The table lists the Debye temperature, maximum zone-centre phonon frequency without LO shift, bulk modulus and Poisson's ratio of 14 crystals of space group Cm. We calculate all values with SevenNet-0+D3(BJ) in SevenNet 0.13.0.

```
crystal     elastic Debye temperature (K)  max. phonon at Γ, no LO shift (cm⁻¹)  bulk modulus (GPa)  Poisson's ratio
YSc4AlN6                            721.1                                 722.9              210.71            0.277
YSc4GaN6                            666.1                                 701.6              210.37            0.288
Sc2AlGaO6                           592.0                                 745.8              159.68            0.317
Sc2TiSiO7                           572.7                                 966.4              131.19            0.320
Sc2SiGeO7                           561.1                                1054.5              139.99            0.323
TaNbAl2O8                           538.0                                 923.1              181.83            0.326
HfTi2VO8                            438.1                                 798.5              165.23            0.373
AlGaS3                              375.4                                 444.4               75.83            0.323
AlGaInP3                            330.6                                 404.8               80.92            0.337
Al4SbAs3                            304.1                                 328.0               67.44            0.323
In2Cd3GeO8                          268.4                                 709.7              113.89            0.401
Zn5HgSe2S4                          249.1                                 286.9               67.02            0.349
AlIn6As6P                           212.2                                 341.1               53.21            0.340
MnZnCd2Te4                          133.8                                 186.0               41.46            0.400
```

As a rule, the table shows a higher maximum zone-centre phonon frequency without LO shift for crystals whose bulk modulus is higher. Compared with Sc2SiGeO7, YSc4AlN6 goes against the trend. It has a higher bulk modulus, 210.71 GPa instead of 139.99 GPa, and still its maximum zone-centre phonon frequency without LO shift of 722.9 cm⁻¹ is lower than the 1054.5 cm⁻¹ of Sc2SiGeO7.

Averaged over the 6 crystals that contain oxygen, the maximum zone-centre phonon frequency without LO shift is 866.3 cm⁻¹. For the remaining crystals, the mean is 427.0 cm⁻¹. The maximum zone-centre phonon frequency without LO shift ranges from 186.0 cm⁻¹ for MnZnCd2Te4 up to 1054.5 cm⁻¹ for Sc2SiGeO7.